Computed Young's modulus and elastic constant C11 for a set of crystals that contain nitrogen

Using MACE with MACE-MPA-0, I calculated the Young's modulus and elastic constant C11 of 15 crystals that contain nitrogen, and these are the values. Some of these crystals exist only on paper, and calculations like these do not tell whether all of them can be made.

| crystal | structure | Young's modulus (GPa) | C11 (GPa) |
|---|---|---|---|
| Ti3CN2 | P-3m1 | 471.26 | 525 |
| LuTiN2 | P4/mmm | 388.28 | 429 |
| TaNb4CN4 | P3m1 | 369.24 | 582 |
| HfTiN2 | P3m1 | 365.67 | 455 |
| Sc5Al2N7 | R-3m | 356.79 | 425 |
| Hf2V3N5 | R-3m | 309.15 | 388 |
| Ga3AlN4 | R-3m | 307.42 | 421 |
| Sc2AlGaN4 | P4/mmm | 306.82 | 417 |
| B2PN | R3m | 293.62 | 327 |
| GaN | zinc blende | 241.96 | 222 |
| BePbN2 | I-42d | 183.67 | 231 |
| Sc2AlGaN4 | P3m1 | 154.97 | 246 |
| Ti3NO3 | R-3m | 134.94 | 256 |
| V8CN | P4/mmm | 76.99 | 273 |
| In5AsP3N | R3m | 70.88 | 109 |

Most crystals with a higher Young's modulus also have a higher elastic constant C11. This does not hold for GaN and V8CN. With 241.96 GPa against 76.99 GPa, GaN has the higher Young's modulus, yet its elastic constant C11 is lower: 222 GPa against 273 GPa. Of all entries, Ti3CN2 shows the highest Young's modulus, at 471.26 GPa, while the lowest Young's modulus belongs to In5AsP3N, at 70.88 GPa.